## Calculated formation energy and mean nearest-neighbour distance for crystals of space group Pm that contain carbon

Below you'll find 14 crystals of space group Pm that contain carbon with their formation energy and mean nearest-neighbour distance. These are calculated values. The method was PBEsol, run in VASP 6.6.1.

| crystal | formation energy (eV/atom) | mean nearest-neighbour distance (Å) |
|---|---|---|
| HfTa2W3C6 | -0.327 | 2.172 |
| Si5GeSnC5 | 0.214 | 1.956 |
| Si6SnC | 0.164 | 2.160 |
| Zr2Hf4C5N | -1.196 | 2.291 |
| V2WCN2 | -0.685 | 1.951 |
| Ta2WCN2 | -0.768 | 2.073 |
| Ga5In3C6 | 0.765 | 2.036 |
| Ta4NbCr3C4 | -0.378 | 2.047 |
| Zr2CN | -1.327 | 2.295 |
| Si9GeC2 | 0.160 | 2.087 |
| TaNbW2C2N2 | -0.772 | 2.198 |
| Si8GeC3 | 0.347 | 1.983 |
| Nb2WCN2 | -0.781 | 2.074 |
| Zr3Hf3C2N4 | -1.683 | 2.264 |

Zr2CN comes out with the largest mean nearest-neighbour distance, 2.295 Å. At the other end is V2WCN2, with 1.951 Å. Crystals with a larger mean nearest-neighbour distance mostly have a lower formation energy. It is a tendency, not a strict rule.

Compare Si6SnC with V2WCN2. Si6SnC has the larger mean nearest-neighbour distance of the two, 2.160 Å against 1.951 Å. Its formation energy is still higher, 0.164 eV/atom against -0.685 eV/atom. Another exception is HfTa2W3C6 compared with Ta2WCN2. HfTa2W3C6 has the larger mean nearest-neighbour distance, at 2.172 Å against 2.073 Å. Its formation energy is nonetheless higher, at -0.327 eV/atom against -0.768 eV/atom for Ta2WCN2. In the series V2WCN2 1.951 Å, Nb2WCN2 2.074 Å, Ta2WCN2 2.073 Å, one element moves down its group. The mean nearest-neighbour distance goes up at some steps and down at others. Ga5In3C6 has a mean nearest-neighbour distance of 2.036 Å and Ta4NbCr3C4 one of 2.047 Å, nearly the same. The formation energy is 0.765 eV/atom for Ga5In3C6 but -0.378 eV/atom for Ta4NbCr3C4.